## Defect formation energy and gap between filled and empty levels of point defects in crystals that contain chlorine

Here are 13 point defects in crystals that contain chlorine, and for each one we've got the defect formation energy and gap between filled and empty levels, computed with PBE using GPAW.

```
crystal,crystal structure,defect,defect formation energy (eV),gap between filled and empty levels (eV)
Na3I2Cl,P-3m1,"Na interstitial, cell of 25 atoms",1.89,0.0
AlCl3,R-3c,"Al-on-Cl antisite, cell of 32 atoms",9.04,1.9
CsKTeCl6,F-43m,"Cl vacancy, cell of 35 atoms",1.79,0.6
RbTl5BrCl5,Pmmm,"Br-on-Cl antisite (site 1 of 3), cell of 24 atoms",0.21,2.5
Li4BrCl3,R-3m,"Cl-on-Br antisite, cell of 32 atoms",-0.50,5.2
NaAgCl2,P2/m,"Ag vacancy (site 2 of 2), cell of 23 atoms",0.75,0.0
CsK3Cl4,Pm-3m,"K-on-Cs antisite, cell of 32 atoms",-0.29,4.6
Rb2TeCl6,Fm-3m,"Cl vacancy, cell of 35 atoms",1.83,0.6
Cs4PCl,Pmc2_1,"Cl vacancy, cell of 23 atoms",4.05,0.0
RbNiCl3,P6_3/mmc,"Cl vacancy, cell of 29 atoms",1.82,0.2
LiCl,rock salt,"Li interstitial, cell of 55 atoms",3.15,0.0
Li2BrCl,R-3m,"Br-on-Cl antisite, cell of 28 atoms",0.47,5.1
YClO,P4/nmm,"H interstitial, cell of 25 atoms",3.80,0.0
```

- Gap between filled and empty levels and defect formation energy mostly pull in opposite directions in this table.
- It doesn't hold for the Al-on-Cl antisite in AlCl3 compared with the Ag vacancy in NaAgCl2. Its gap between filled and empty levels is larger (1.9 eV against 0.0 eV), yet its defect formation energy, at 9.04 eV, is higher than that of the Ag vacancy in NaAgCl2, at 0.75 eV.
- The highest defect formation energy in the table belongs to the Al-on-Cl antisite in AlCl3, at 9.04 eV, and the lowest to the Cl-on-Br antisite in Li4BrCl3, at -0.50 eV.

We treat the defects as neutral, with energies for atoms exchanged with the pure elements.